Below are calculated values of the net spin moment per atom outside the frozen 4f shells and volume per atom for 7 crystals that contain cobalt. The method throughout was PBE+U, run in VASP 6.6.1. The mean atomic mass is not a calculated result. It follows directly from the formula.

| crystal | net moment per atom, without frozen 4f (μB) | volume per atom (Å³) | mean atomic mass (u) |
|---|---|---|---|
| RbTmCoF6 (Imma) | 0.0 | 18.9 | 47 |
| Eu2HoAlCo8 (P6_3/mmc) | 0.4 | 15.4 | 81 |
| Pr3GdCo8P8 (P4/mmm) | 0.7 | 15.2 | 65 |
| SrPr2CoO5 (I4/mcm) | 0.0 | 14.8 | 56 |
| Gd2DyCo7C2 (P6_3/mmc) | 1.1 | 13.0 | 76 |
| NdEuCo17 (R3m) | 1.0 | 13.0 | 68 |
| NdCoO3 (Pnma) | 0.0 | 11.9 | 50 |

Volume per atom and net spin moment per atom outside the frozen 4f shells do not appear to be connected in any clear way across these crystals. The largest volume per atom in the table belongs to RbTmCoF6 (18.9 Å³), and the smallest to NdCoO3 (11.9 Å³).